**Lattice parameter b and net spin moment per atom across crystals of space group P1**

The table lists the lattice parameter b and net spin moment per atom of 11 crystals of space group P1, which we calculate with PBE in the unnamed code.

```
crystal      b (Å)  net moment per atom (μB)
V3WO8        4.900                      0.42
TiVP4O14     6.957                      0.05
ZnNiO2       5.768                      0.00
CrW4MoN6     5.713                      0.17
Fe2NiPdPt2   5.378                      1.27
Li2CuWMoO8   5.487                      0.08
Co2NiCu3Ir2  5.209                      0.55
Na3LiFe4S8   6.641                      0.00
Ti3WO8       4.927                      0.15
Fe4NiPd3Pt4  5.437                      1.26
Ti2TaVO8     5.564                      0.17
```

Close agreement in lattice parameter b, 5.487 Å for Li2CuWMoO8 and 5.437 Å for Fe4NiPd3Pt4, comes with a clear difference in net spin moment per atom, 0.08 μB and 1.26 μB. Crystals with a larger lattice parameter b tend to have a smaller net spin moment per atom, although the trend is not strict. The tendency does not hold for Fe2NiPdPt2 and V3WO8. With a lattice parameter b of 5.378 Å, Fe2NiPdPt2 exceeds V3WO8 (4.900 Å) in this respect, but its net spin moment per atom of 1.27 μB is larger than that of V3WO8, which is 0.42 μB.